The table lists the distance to the site's neighbours, change in volume per atom and maximum gap near the Fermi level of 16 point defects in crystals that contain silicon, calculated with GFN1-xTB in tblite.

```
crystal   crystal structure                                                            defect  mean distance to neighbours (Å)  change in volume (%)  max. gap near the Fermi level (eV)
SiC7                  P-42m  B-doped, −1% biaxial strain in the (001) plane, cell of 32 atoms                             1.61                −2.622                               4.978
Si3N4                 I-43d                                         S-doped, cell of 28 atoms                             2.20                 4.380                               3.066
Si5SnC6                  Cm                                         B-doped, cell of 36 atoms                             1.78                −2.259                               2.482
Si4GeC5                  Cm                                         N-doped, cell of 30 atoms                             1.93                −0.633                               2.052
Si4SnC5                P3m1                                         P-doped, cell of 40 atoms                             2.23                 2.591                               1.279
Si7SnC8                  Cm                                         P-doped, cell of 32 atoms                             2.26                 3.385                               1.197
SiC                    Imm2                    6.25% N, −3% biaxial strain in the (110) plane                             1.88                −0.055                               1.194
SiGe                   Pmm2                                        As-doped, cell of 32 atoms                             2.48                −0.877                               0.356
Si5Ge6Sn                 C2                                        Sb-doped, cell of 48 atoms                             2.67                −0.026                               0.307
Si4Ge5Sn               Imm2                                        As-doped, cell of 30 atoms                             2.49                −0.951                               0.292
Si7Ge8Sn                 Cm                                        Sb-doped, cell of 32 atoms                             2.66                 1.022                               0.269
SiGe5                  Imm2                                                             20% B                             2.22                −3.020                               0.241
Si2Ge                    Cm                                                           12.5% P                             2.40                −2.482                               0.234
Si5Ge3                   Cm                                        Ga-doped, cell of 32 atoms                             2.52                 0.658                               0.233
SiGe2                  F222                   12.5% As, −1% biaxial strain in the (110) plane                             2.45                −0.461                               0.209
Si3Ge6Sn                 Cm                                         P-doped, cell of 30 atoms                             2.43                −0.780                               0.204
```

Among the listed crystals, the distance to the site's neighbours of Sb-doped Si5Ge6Sn is largest and that of B-doped SiC7 is smallest, with 2.67 Å and 1.61 Å respectively. For most crystals in the table, a larger distance to the site's neighbours is accompanied by a smaller maximum gap near the Fermi level. Against this tendency, the maximum gap near the Fermi level of Sb-doped Si5Ge6Sn (0.307 eV) is larger than that of P-doped Si3Ge6Sn (0.204 eV), even though the distance to the site's neighbours of Sb-doped Si5Ge6Sn (2.67 Å) is larger than that of P-doped Si3Ge6Sn (2.43 Å).